# Lithium-doped crystals: distance to the site's neighbours and change in volume per atom

This table holds calculated distance to the site's neighbours and change in volume per atom for 11 lithium-doped crystals. The method is r2SCAN, and the program is VASP.

```
crystal  crystal structure                      defect  mean distance to neighbours (Å)  change in volume (%)
ZnO               wurtzite  Li-doped, cell of 36 atoms                            1.972                  -1.0
SnO2              P4_2/mnm  Li-doped, cell of 24 atoms                            2.098                   0.4
MgZnO2                R-3m  Li-doped, cell of 32 atoms                            2.144                  -1.2
SnC                   R-3m  Li-doped, cell of 28 atoms                            2.252                  -0.4
Na2MoO4             spinel  Li-doped, cell of 28 atoms                            2.265                  -2.4
HgS            zinc blende  Li-doped, cell of 32 atoms                            2.423                  -2.0
MgHfB4                Pmmm  Li-doped, cell of 24 atoms                            2.488                  -0.7
Cu2Ag                P-3m1  Li-doped, cell of 27 atoms                            2.679                  -1.6
AuSnBi                P3m1  Li-doped, cell of 27 atoms                            2.757                  -2.7
BaZnSbF             P4/nmm  Li-doped, cell of 32 atoms                            2.783                   0.2
LaMgNi4              F-43m  Li-doped, cell of 24 atoms                            2.963                  -1.0
```

The change in volume per atom ranges from -2.7 % for Li-doped AuSnBi up to 0.4 % for Li-doped SnO2. Knowing the change in volume per atom of a crystal in this table tells us little about its distance to the site's neighbours.